**Lattice parameter c, mean nearest-neighbour distance and elastic constant C12 of selected crystals with the wurtzite structure**

Below are 10 crystals with the wurtzite structure with their lattice parameter c, mean nearest-neighbour distance and elastic constant C12. The values come from MACE-MPA-0+D3(BJ) calculations in MACE.

```
crystal  c (Å)  mean nearest-neighbour distance (Å)  C12 (GPa)
AgH       5.16                               1.9175       81.9
BP        5.28                               1.9499       96.6
AlAs      6.61                               2.4579       72.2
CdS       6.80                               2.5421       53.9
MgSe      6.80                               2.5665       43.7
AgCl      6.91                               2.5848       35.1
InAs      7.11                               2.6524       50.2
HgSe      7.15                               2.6813       41.2
AgI       7.60                               2.8115       27.8
CdTe      7.59                               2.8350       35.3
```

There is a general tendency for the lattice parameter c to increase with the mean nearest-neighbour distance. The tendency does not hold for CdTe and AgI. Although CdTe has the larger mean nearest-neighbour distance of the two (2.8350 Å, 2.8115 Å), its lattice parameter c of 7.59 Å is smaller than the 7.60 Å of AgI. Of all the entries, CdTe has the largest mean nearest-neighbour distance, at 2.8350 Å. The smallest is that of AgH, at 1.9175 Å.